Crystals of three elements: band gaps

Below are calculated band gaps for 13 crystals of three elements. Method: HSE06, program: the unnamed code. The geometries used here were relaxed with PBEsol first. No calculation is behind the mean atomic mass. It is read off the formula.

| crystal | structure | mean atomic mass (u) | band gap (eV) |
|---|---|---|---|
| CdPbSe2 | P3m1 | 119 | 1.48 |
| HgPb2Cl6 | I4/mmm | 92 | 1.73 |
| YRh3C | Pm-3m | 82 | 0.00 |
| Ni2SbBr | P-6m2 | 80 | 0.00 |
| Cr5Te5S3 | Cm | 76 | 0.00 |
| La2ReO5 | P4/n | 68 | 2.00 |
| CrFeSe2 | P-3m1 | 66 | 0.00 |
| ZrMoN2 | P4/mmm | 54 | 0.00 |
| KLiSe | P4/nmm | 42 | 3.64 |
| Zr3TiO8 | Pm-3m | 37 | 3.21 |
| Ga3AlN4 | R-3m | 37 | 2.66 |
| ScGa3O6 | Cm | 35 | 4.60 |
| TiSiO4 | F-43m | 23 | 5.88 |

- Mean atomic mass and band gap tend to move in opposite directions here. The crystals with a higher mean atomic mass mostly show a smaller band gap.
- HgPb2Cl6 and CrFeSe2 go against this. HgPb2Cl6 has the higher mean atomic mass of the two (92 u against 66 u), yet its band gap is larger: 1.73 eV against 0.00 eV.
- Averaged over the 4 crystals that contain oxygen, the band gap is 3.92 eV. For the rest it is 1.06 eV.